Calculated defect formation energy, maximum shift of a host atom and outward shift of the neighbours of point defects in crystals that contain antimony

For 10 point defects in crystals that contain antimony, the defect formation energy, maximum shift of a host atom and outward shift of the neighbours were calculated with PET-OMat-S+D3(BJ) using UPET 0.3.1. The results are tabulated below.

```json
[
  {"crystal": "MgZnGe2Sb4", "crystal structure": "I-4", "defect": "Ge vacancy (site 2 of 2), cell of 31 atoms", "defect formation energy (eV)": 1.14, "max. shift of a host atom (Å)": 0.622, "mean outward shift of neighbours (Å)": -0.6},
  {"crystal": "AlInSbP", "crystal structure": "R3m", "defect": "Al vacancy, cell of 27 atoms", "defect formation energy (eV)": 2.54, "max. shift of a host atom (Å)": 0.465, "mean outward shift of neighbours (Å)": -0.4},
  {"crystal": "AlInBiSb", "crystal structure": "R3m", "defect": "Sb vacancy, cell of 27 atoms", "defect formation energy (eV)": 2.10, "max. shift of a host atom (Å)": 0.637, "mean outward shift of neighbours (Å)": -0.4},
  {"crystal": "Sb2TeSe2", "crystal structure": "R3m", "defect": "Te vacancy, +2% biaxial strain in the (0001) plane, cell of 34 atoms", "defect formation energy (eV)": 1.67, "max. shift of a host atom (Å)": 0.173, "mean outward shift of neighbours (Å)": -0.1},
  {"crystal": "Sb4Te5Se", "crystal structure": "C2/m", "defect": "Sb vacancy (next to 2 Se and 4 Te), cell of 29 atoms", "defect formation energy (eV)": 1.41, "max. shift of a host atom (Å)": 0.214, "mean outward shift of neighbours (Å)": 0.0},
  {"crystal": "BiSbTe2Se", "crystal structure": "P1", "defect": "Bi vacancy (next to 2 Se and 4 Te), cell of 29 atoms", "defect formation energy (eV)": 2.01, "max. shift of a host atom (Å)": 0.212, "mean outward shift of neighbours (Å)": 0.0},
  {"crystal": "BiSbTe3", "crystal structure": "R3m", "defect": "Te vacancy (next to 3 Bi and 3 Sb), cell of 34 atoms", "defect formation energy (eV)": 1.80, "max. shift of a host atom (Å)": 0.152, "mean outward shift of neighbours (Å)": 0.0},
  {"crystal": "Sb2Te3", "crystal structure": "R-3m", "defect": "Te-on-Sb antisite, −1% biaxial strain in the (0001) plane, cell of 35 atoms", "defect formation energy (eV)": 0.92, "max. shift of a host atom (Å)": 0.081, "mean outward shift of neighbours (Å)": 0.0},
  {"crystal": "Y4Bi3Sb", "crystal structure": "Pm-3m", "defect": "Sb vacancy, cell of 31 atoms", "defect formation energy (eV)": 3.54, "max. shift of a host atom (Å)": 0.072, "mean outward shift of neighbours (Å)": 0.1},
  {"crystal": "Ga5InSbAs5", "crystal structure": "P3m1", "defect": "As-on-Ga antisite (site 5 of 5), cell of 36 atoms", "defect formation energy (eV)": 1.76, "max. shift of a host atom (Å)": 0.151, "mean outward shift of neighbours (Å)": 0.1}
]
```

Across the table, the maximum shift of a host atom ranged from 0.072 Å for the Sb vacancy in Y4Bi3Sb to 0.637 Å for the Sb vacancy in AlInBiSb. Where the outward shift of the neighbours was larger, the maximum shift of a host atom was usually smaller. The Sb vacancy in Sb4Te5Se and the Te vacancy in Sb2TeSe2 went against this tendency. The Sb vacancy in Sb4Te5Se had the larger outward shift of the neighbours (0.0 Å against −0.1 Å), yet its maximum shift of a host atom (0.214 Å) was larger than that of the Te vacancy in Sb2TeSe2 (0.173 Å). For the 5 entries that contain tellurium, the mean maximum shift of a host atom came to 0.166 Å. For the others it came to 0.389 Å.